Calculated here with r2SCAN in VASP: distance to the site's neighbours and maximum gap near the Fermi level of 13 point defects in crystals that contain oxygen, one row per crystal.

```
crystal      crystal structure                      defect  mean distance to neighbours (Å)  max. gap near the Fermi level (eV)
ScAlO3                     R3c                    12.5% Zr                           2.1639                                5.03
TaAlO4                  I4_1md  Zr-doped, cell of 36 atoms                           2.0757                                3.21
Zr2HfTiO8                  I-4                      25% Lu                           2.3012                                3.64
MgZn3O4                 Pmc2_1                     6.25% N                           2.0024                                0.68
BaZrO3                  I4/mcm                     8.33% N                           2.1710                                2.34
GeO2                    P3_121                    11.1% Ga                           1.8370                                3.58
Ca4As2O                 I4/mmm                      25% Sn                           3.2604                                1.17
ZnO                zinc blende                     6.25% H                           2.0212                                1.73
Al2SiO5                    P-1  Zn-doped, cell of 32 atoms                           2.0254                                5.87
Na5H7Se4O18                P-1   S-doped, cell of 34 atoms                           1.3444                                3.37
InGaZnO4                   R3m  Ca-doped, cell of 28 atoms                           2.3294                                2.08
LaAlO3                    R-3c                      25% Sr                           2.6942                                4.35
SrTiO3        cubic perovskite  Sc-doped, cell of 40 atoms                           2.6696                                2.41
```

Plotted against each other, distance to the site's neighbours and maximum gap near the Fermi level scatter without a clear trend in this set. The 4 crystals that contain aluminium have a mean maximum gap near the Fermi level of 4.62 eV, against 2.33 eV for the rest. A pair worth recording: ScAlO3 with 12.5% Zr and BaZrO3 with 8.33% N, nearly matched in distance to the site's neighbours (2.1639 Å, 2.1710 Å) but clearly apart in maximum gap near the Fermi level (5.03 eV, 2.34 eV). At the top of the range sits Zn-doped Al2SiO5, with a maximum gap near the Fermi level of 5.87 eV. MgZn3O4 with 6.25% N is at the bottom with 0.68 eV.